The table holds calculated density and Debye temperature of 12 crystals of space group R3m that contain nitrogen. Method: PET-OMat-S. Program: UPET 0.3.1.

| crystal | density (g/cm³) | elastic Debye temperature (K) |
|---|---|---|
| TaMoN | 12.577 | 343 |
| CaScTlN2 | 6.463 | 380 |
| NaTiBrN | 4.115 | 382 |
| Al4InP4N | 3.041 | 389 |
| ZrTiSiN | 5.303 | 389 |
| Hf2TaNbC2N2 | 12.220 | 511 |
| Zr2Hf2CN3 | 10.145 | 542 |
| TiNb4CN4 | 7.442 | 593 |
| Y3Sc3InN7 | 5.566 | 622 |
| Sc2AlGa2N5 | 5.303 | 684 |
| Ti3Mo2C2N3 | 6.663 | 690 |
| ScAl2GaN4 | 4.888 | 827 |

TaMoN has the highest density in the table, 12.577 g/cm³. The lowest density belongs to Al4InP4N, with 3.041 g/cm³. The Debye temperature varies without clear relation to the density. The mean density is 4.411 g/cm³ for the 3 crystals that contain aluminium. It is 7.833 g/cm³ for the rest.